The table below lists the substitution energy and distance to the site's neighbours of 10 iron-doped crystals that contain silicon, all calculated with SevenNet-l3i5 in SevenNet 0.13.0.

```
crystal     crystal structure                                                                defect  substitution energy (eV)  mean distance to neighbours (Å)
Co3RuSi3Ge                 R3                                            Fe-doped, cell of 32 atoms                     0.131                             2.58
BaSi2                    Pnma                                            Fe-doped, cell of 48 atoms                     1.529                             2.11
NbNiSi           half-Heusler                                            Fe-doped, cell of 24 atoms                    -0.352                             2.43
CoNi3Si8                 Cmmm                                            Fe-doped, cell of 24 atoms                    -0.690                             2.32
ZrCuSiP                P4/nmm                                            Fe-doped, cell of 32 atoms                    -0.583                             2.43
CoSi                    P2_13                                            Fe-doped, cell of 32 atoms                     0.282                             2.54
Co3NiSi8                 Pmmm                                            Fe-doped, cell of 24 atoms                    -0.022                             2.32
CoSi2                    R-3m  Fe-doped, −2.25% biaxial strain in the (111) plane, cell of 24 atoms                     0.035                             2.31
Co2Ni3Si10               Immm                                            Fe-doped, cell of 30 atoms                    -0.505                             2.33
Co4Si3Ge                   R3                                            Fe-doped, cell of 32 atoms                     0.289                             2.57
```

The largest distance to the site's neighbours in the table belongs to Fe-doped Co3RuSi3Ge (2.58 Å). The smallest belongs to Fe-doped BaSi2 (2.11 Å). Substitution energy and distance to the site's neighbours don't seem to be connected in any obvious way here.

The defects are neutral, and their energies are for atoms exchanged with the pure elements.